Using PBE in VASP, we obtain the formation energy and volume per atom of 12 crystals of space group Imm2. The table below lists the results. The mean atomic mass in the table is not a result of the calculations but follows from the formula.

```
crystal      formation energy (eV/atom)  mean atomic mass (u)  volume per atom (Å³)
YGaInN3                          -0.405                 52.58                  12.6
PrNbNi11                         -0.169                 67.65                  12.8
YVFe11                           -0.063                 58.01                  12.8
Y2AlIn2N5                        -0.674                 50.45                  12.9
CoNi2Si3Ge3                      -0.247                 53.16                  14.4
Al7CoW4                          -0.007                 81.93                  14.9
AlB4As5                           0.009                 44.48                  15.7
Ta2Si3Ge3C2                       0.298                 68.81                  16.3
MnGe3Se2S2                       -0.248                 61.86                  20.8
Ca3Co3Sn2Pb                      -0.193                 82.41                  21.6
Ge3TeSeS                         -0.141                 76.09                  24.3
Ge2SnTe2Se                       -0.175                 99.69                  28.4
```

The formation energy is highest for Ta2Si3Ge3C2, at 0.298 eV/atom, and lowest for Y2AlIn2N5, at -0.674 eV/atom. The table shows no clear relation between the mean atomic mass and the formation energy. For the crystals that contain yttrium, 3 in number, the mean formation energy is -0.381 eV/atom, while the remaining crystals average -0.097 eV/atom.